Table of outward shift of the neighbours and maximum shift of a host atom for point defects in crystals that contain germanium

For 10 point defects in crystals that contain germanium, the outward shift of the neighbours and maximum shift of a host atom were calculated with PET-OMat-S, using UPET 0.3.1, and are given below.

```
crystal     crystal structure                                                defect  mean outward shift of neighbours (Å)  max. shift of a host atom (Å)
Pt8Si3Ge                 C2/m            Si vacancy (site 2 of 2), cell of 23 atoms                                 −0.03                            0.0
GeSb2Te4                 R-3m                   Te-on-Ge antisite, cell of 28 atoms                                  0.11                            0.1
Ge3Sn                   P-4m2                   Ge-on-Sn antisite, cell of 32 atoms                                 −0.13                            0.1
Th2SiGe                Pmc2_1  Th vacancy (next to 4 Ge and 3 Si), cell of 31 atoms                                 −0.02                            0.1
Si3GeO8                  C2/m            Si vacancy (site 2 of 2), cell of 35 atoms                                  0.11                            0.2
Fe6Ge2B                 P-62m                   Fe-on-Ge antisite, cell of 27 atoms                                  0.01                            0.2
Ge3Sn3N8                  P-6                   Ge-on-Sn antisite, cell of 28 atoms                                 −0.16                            0.3
Si2Ge3SnN8                 Pm     Sn-on-Ge antisite (site 1 of 3), cell of 42 atoms                                  0.15                            0.3
Ge2SnTe2Se               P3m1                          Sn vacancy, cell of 23 atoms                                  0.12                            0.4
SiGeSn2                  P3m1  Si vacancy (next to 1 Ge and 3 Sn), cell of 31 atoms                                 −0.34                            0.6
```

The outward shift of the neighbours and the maximum shift of a host atom appeared unrelated across the table. No crystal in the table had an outward shift of the neighbours above that of the Sn-on-Ge antisite in Si2Ge3SnN8, which was 0.15 Å, or below that of the Si vacancy in SiGeSn2, which was −0.34 Å.